## Calculated mean nearest-neighbour distance and formation energy of crystals that contain indium

The table holds mean nearest-neighbour distance and formation energy for 9 crystals that contain indium. The values come from PBE calculations run in GPAW. No calculation lies behind the mean atomic mass. The formula fixes it.

```
crystal,mean atomic mass (u),mean nearest-neighbour distance (Å),formation energy (eV/atom)
AlIn3B2As4P2 (C2),62.89,2.334,0.008
GaIn2P3 (P3m1),65.38,2.485,-0.284
Zn3InAs2P (P-6m2),70.25,2.509,-0.064
InCu2Sb (Pmn2_1),90.92,2.622,0.049
Al2InBi2As (Cm),110.28,2.631,-0.080
AlIn5Sb6 (Cm),110.97,2.803,-0.129
InAg (P4/mmm),111.34,3.078,0.015
InAgAuPd (P3m1),131.52,2.743,-0.123
InTlBi2 (P3m1),184.29,2.980,0.107
```

As a rule, a larger mean nearest-neighbour distance goes with a higher mean atomic mass, though not in every case. AlIn5Sb6 and InAgAuPd do not fit. The mean nearest-neighbour distance is larger for AlIn5Sb6 (2.803 Å against 2.743 Å), while the mean atomic mass of AlIn5Sb6 is lower (110.97 u against 131.52 u). Mean nearest-neighbour distance ranges from 2.334 Å for AlIn3B2As4P2 to 3.078 Å for InAg.